## Computed gap between filled and empty levels, maximum shift of a host atom and defect formation energy for point defects in crystals that contain tellurium

The gap between filled and empty levels, maximum shift of a host atom and defect formation energy of 8 point defects in crystals that contain tellurium were computed with optB88-vdW. CP2K 2026.2 was used for all runs, and the table shows the results.

```
crystal      crystal structure                                                defect  gap between filled and empty levels (eV)  max. shift of a host atom (Å)  defect formation energy (eV)
Sb2TeSe2                   R3m  Sb vacancy (next to 3 Se and 3 Te), cell of 34 atoms                                     0.000                           0.15                         1.985
W3MoTe3Se5                P3m1            Te vacancy (site 1 of 3), cell of 35 atoms                                     0.104                           0.27                         1.897
Li3NbTe2S2                Cmm2                    S-on-Te antisite, cell of 32 atoms                                     1.151                           0.33                        -1.238
BiSb3Te6                   R3m            Te vacancy (site 2 of 6), cell of 29 atoms                                     0.304                           0.33                         1.563
W2Te2SeS                  P3m1    W vacancy (next to 3 S and 3 Te), cell of 23 atoms                                     0.000                           0.35                         2.842
GeSb2Te2Se2                R3m           Te vacancy (next to 3 Sb), cell of 27 atoms                                     0.144                           0.37                         1.478
Pb4TeSe3                  Cmmm                     Pb interstitial, cell of 33 atoms                                     0.000                           1.38                         2.429
WMoTe4                   P-6m2                      W interstitial, cell of 25 atoms                                     0.000                           1.54                         3.033
```

As a tendency, the defect formation energy is lower in crystals whose gap between filled and empty levels is larger. An exception to the trend: the Te vacancy in BiSb3Te6 has a larger gap between filled and empty levels than the Te vacancy in GeSb2Te2Se2 (0.304 eV against 0.144 eV), but a higher defect formation energy (1.563 eV against 1.478 eV). The 3 crystals that contain tungsten have a mean defect formation energy of 2.591 eV. The others have a mean of 1.243 eV. The highest defect formation energy belongs to the W interstitial in WMoTe4, at 3.033 eV. The lowest belongs to the S-on-Te antisite in Li3NbTe2S2, at -1.238 eV.